## The electron affinity, ionisation energy and band gap of films that contain oxygen

This table covers 10 films that contain oxygen. The electron affinity, ionisation energy and band gap shown for each were computed with HSE06, and the runs were done in VASP. Before these calculations, all structures had been relaxed with PBEsol.

| crystal | crystal structure | film | electron affinity (eV) | ionisation energy (eV) | band gap (eV) |
|---|---|---|---|---|---|
| SiO2(0001) | P3_121 | 12.7 Å | 4.2 | 9.59 | 5.43 |
| TiO2(010) | Pnma | 3.7 Å | 3.8 | 8.90 | 5.11 |
| ZnCdSnO4(010) | – | 10 Å, Zn at the surface | 5.3 | 7.84 | 2.54 |
| MoSnO4(110) | I4_1md | 4.7 Å | 3.5 | 7.30 | 3.78 |
| ZrTiO4(001) | P2/c | 10.2 Å | 3.2 | 7.10 | 3.88 |
| MgZn3O4(11-20) | P3m1 | 8.1 Å | 3.6 | 6.97 | 3.34 |
| MgO(10-10) | wurtzite | 8.6 Å | 2.2 | 6.55 | 4.33 |
| Zn2SO(110) | P4/mmm | 9.5 Å | 4.3 | 6.21 | 1.92 |
| Mg3ZnO4(010) | C2/m | 6.0 Å | 2.8 | 5.81 | 3.00 |
| CdO(110) | rock salt | 6.7 Å | 5.1 | 5.73 | 0.65 |

On the whole, a larger band gap goes with a higher ionisation energy, but not in every case. One exception is MgO(10-10), with a band gap of 4.33 eV and an ionisation energy of 6.55 eV, compared with ZnCdSnO4(010), with a band gap of 2.54 eV and an ionisation energy of 7.84 eV. Its band gap is larger, but its ionisation energy is lower.